# Crystals of space group P3m1: density of states near the Fermi level and basal-plane Drude plasma energy

For 7 crystals of space group P3m1 we compute the density of states near the Fermi level and basal-plane Drude plasma energy with PBEsol, using the unnamed plane-wave code, and collect the results in the table below. Unlike the other columns, the mean atomic mass requires no calculation, since the formula determines it.

```
crystal   DOS within 0.2 eV of the Fermi level (states/eV per atom)  mean atomic mass (u)  basal-plane Drude plasma energy (eV)
Ti2Ta2CN                                                      0.669                  80.6                                 2.713
NbSi2C3                                                       0.495                  30.9                                 3.028
Ru2SiGe3                                                      0.515                  74.7                                 4.242
TiTaC                                                         0.967                  80.3                                 4.344
TaVSi                                                         0.608                  86.7                                 4.569
ZrWN                                                          0.312                  96.4                                 4.792
TiTaSi                                                        0.868                  85.6                                 4.933
```

TiTaSi shows the highest basal-plane Drude plasma energy in the table (4.933 eV), while Ti2Ta2CN shows the lowest (2.713 eV). Crystals with a higher basal-plane Drude plasma energy mostly have a higher mean atomic mass as well. Compare Ru2SiGe3 with Ti2Ta2CN. The basal-plane Drude plasma energy of Ru2SiGe3 is higher (4.242 eV against 2.713 eV), while its mean atomic mass is lower (74.7 u against 80.6 u).